# Results: distance to the site's neighbours, maximum atomic spin moment and substitution energy for point defects in crystals that contain oxygen

For 6 point defects in crystals that contain oxygen I calculated the distance to the site's neighbours, maximum atomic spin moment and substitution energy with PBEsol, using VASP. The results are in the table.

<table>
<tr><th>crystal</th><th>crystal structure</th><th>defect</th><th>mean distance to neighbours (Å)</th><th>max. spin moment of an atom (μB)</th><th>substitution energy (eV)</th></tr>
<tr><td>AlGaO3</td><td>R-3</td><td>Zn-doped, cell of 40 atoms</td><td>2.07</td><td>0.1</td><td>3.088</td></tr>
<tr><td>MgZnO2</td><td>C2/m</td><td>N-doped, cell of 32 atoms</td><td>2.11</td><td>0.3</td><td>4.977</td></tr>
<tr><td>ZnGeO3</td><td>R-3</td><td>Cu-doped, cell of 40 atoms</td><td>2.02</td><td>0.6</td><td>2.449</td></tr>
<tr><td>CrO2</td><td>P4_2/mnm</td><td>Sc-doped, cell of 24 atoms</td><td>2.04</td><td>2.1</td><td>-2.659</td></tr>
<tr><td>TiMnNi2O6</td><td>R3</td><td>Pb-doped, cell of 40 atoms</td><td>2.32</td><td>2.5</td><td>1.526</td></tr>
<tr><td>AlGaCu2O4</td><td>P-3m1</td><td>Mn-doped, cell of 32 atoms</td><td>1.89</td><td>3.7</td><td>0.243</td></tr>
</table>

N-doped MgZnO2 has the highest substitution energy in the table, 4.977 eV, and Sc-doped CrO2 has the lowest substitution energy, -2.659 eV. Sorting by maximum atomic spin moment roughly reverses the order by substitution energy, since larger maximum atomic spin moments tend to come with lower substitution energies. One pair that does not fit is N-doped MgZnO2 (maximum atomic spin moment 0.3 μB, substitution energy 4.977 eV) and Zn-doped AlGaO3 (maximum atomic spin moment 0.1 μB, substitution energy 3.088 eV). The maximum atomic spin moment of N-doped MgZnO2 is larger, and still its substitution energy is higher.

The defects are neutral, and their energies are for atoms exchanged with the pure elements.